The following table contains density, Young's modulus, elastic constant C11 and elastic constant C12 for 8 crystals that contain nitrogen. The values were calculated with SevenNet at the SevenNet-l3i5 level.

```
crystal   structure  density (g/cm³)  Young's modulus (GPa)  C11 (GPa)  C12 (GPa)
TiTaNbN3       I4mm              9.6                  218.0      410.3     316.60
HfNbCN       P4/mmm             10.7                  351.9      471.5     249.79
Hf4CrCN4        R3m             12.2                  193.8      368.5     214.99
Ge3N4         I-43d              5.6                  251.3      258.2     143.77
ScGaN2       P4/mmm              5.5                  300.8      388.8     106.50
GaNO4        P3_221              3.8                   83.0      102.6      49.94
Sc3InN        Pm-3m              4.9                  142.8      189.2      42.66
MgGaN        P4/nmm              4.5                   84.6      143.6      27.40
```

The Young's modulus is mostly higher where the elastic constant C11 is higher. Against this trend, the Young's modulus of TiTaNbN3 (218.0 GPa) is lower than that of Ge3N4 (251.3 GPa), even though the elastic constant C11 of TiTaNbN3 (410.3 GPa) is higher than that of Ge3N4 (258.2 GPa).